For 7 point defects in crystals that contain sulfur, we collect here the substitution energy and maximum gap near the Fermi level as calculated with PBEsol using GPAW.

```
crystal     crystal structure                      defect  substitution energy (eV)  max. gap near the Fermi level (eV)
Cs6ZnSnS6                  Cm   P-doped, cell of 28 atoms                       2.5                                1.53
Zn6SeS5                  P3m1  As-doped, cell of 36 atoms                       2.6                                1.49
LaCuSO                 P4/nmm  Cl-doped, cell of 32 atoms                       1.0                                1.29
Mg3Zn3SeS5               P3m1  Au-doped, cell of 36 atoms                       2.3                                1.17
MgIn2S4              I4_1/amd  Sn-doped, cell of 28 atoms                       0.9                                0.92
Sn4TeS7                   R3m  Bi-doped, cell of 24 atoms                       1.2                                0.34
Cd3HgSeS3                 R3m  Ga-doped, cell of 32 atoms                      -0.3                                0.21
```

There is a general trend for the maximum gap near the Fermi level to be larger where the substitution energy is higher. Not every crystal follows this pattern. Compare As-doped Zn6SeS5 and P-doped Cs6ZnSnS6, whose substitution energy values are 2.6 eV and 2.5 eV, respectively. Although the substitution energy of As-doped Zn6SeS5 is higher, its maximum gap near the Fermi level (1.49 eV) is smaller than that of P-doped Cs6ZnSnS6 (1.53 eV). Each defect is treated as neutral, and its energy is for atoms exchanged with the pure elements.